### Crystals of three elements and their Debye temperature and elastic constant C44

We used SevenNet 0.13.0 with SevenNet-l3i5 to calculate the Debye temperature and elastic constant C44 of 17 crystals of three elements. The table shows the values.

```
crystal       structure  elastic Debye temperature (K)  C44 (GPa)
HfTi4N5            R-3m                          663.0        153
ZnGa2O4          spinel                          523.1         98
Mg4Cd3O7           R-3m                          499.4         59
V6NiSi             Pm-3                          424.3         61
Hf3NbN4           Pm-3m                          424.0         73
Al3NiRu            I4mm                          371.5         45
TaAl2Cu          P4/mmm                          334.2         53
HfNbO4            I-4m2                          292.1         23
Co2NiPt12          I4/m                          274.2        111
TaCoSi     half-Heusler                          246.7         28
ZnCd2S3           I-4m2                          233.5         25
Ni2AgSn2           P3m1                          230.1         27
GdYTe2            P-6m2                          202.3         35
La3ZrO            Pm-3m                          184.5         14
CsRbBr2          P4/mmm                          119.3          3
RbIn6Ag4          P-6m2                          115.8          9
CuPtSb     half-Heusler                           76.2          9
```

Where the elastic constant C44 is higher, the Debye temperature is usually higher too. Compare Co2NiPt12 and Mg4Cd3O7. The elastic constant C44 is 111 GPa for Co2NiPt12 and 59 GPa for Mg4Cd3O7. The Debye temperature of Co2NiPt12, 274.2 K, is nevertheless lower than that of Mg4Cd3O7, 499.4 K. GdYTe2 and HfNbO4 likewise depart from the trend. Of the two, GdYTe2 has the higher elastic constant C44 (35 GPa and 23 GPa). The Debye temperature of GdYTe2 (202.3 K) is nonetheless lower than that of HfNbO4 (292.1 K). The Debye temperature ranges from 76.2 K for CuPtSb to 663.0 K for HfTi4N5. Crystals that contain hafnium (3 of them) have a mean Debye temperature of 459.7 K, compared with 273.9 K for the others.